**Volume per atom, formation energy and density for a set of crystals that contain scandium**

For 11 crystals that contain scandium, volume per atom, formation energy and density were computed with the unnamed plane-wave code at the HSE06 level and are collected below.

| crystal | volume per atom (Å³) | formation energy (eV/atom) | density (g/cm³) |
|---|---|---|---|
| ScVO4 (I4_1/amd) | 11.66 | −3.02 | 3.79 |
| YSc3O6 (Pmn2_1) | 11.06 | −3.53 | 4.80 |
| ScTiO3 (Pmn2_1) | 9.72 | −3.26 | 4.81 |
| YScO3 (Pnma) | 12.20 | −3.72 | 4.95 |
| Sc3GaInN5 (Imm2) | 11.18 | −1.17 | 5.78 |
| Y3Sc2InN6 (C2/m) | 13.18 | −1.51 | 5.83 |
| ScZrTaO6 (P4_2nm) | 12.12 | −3.40 | 6.29 |
| GdScO3 (Pnma) | 12.49 | −3.66 | 6.65 |
| Sc2FeGe2Sn4 (I4/mmm) | 21.02 | 0.00 | 6.72 |
| ScTaPb2O6 (P2_1/c) | 13.31 | −2.41 | 9.19 |
| ScTaPb2O6 (I4/m) | 13.30 | −2.41 | 9.19 |

The data show a tendency for volume per atom to be larger where density is higher. Compared with ScVO4, ScTiO3 has a higher density (4.81 g/cm³ versus 3.79 g/cm³) and yet a smaller volume per atom (9.72 Å³ versus 11.66 Å³). Throughout, density is obtained as mean atomic mass divided by volume per atom, with u and Å³ as units and a factor of 1.6605 to reach g/cm³.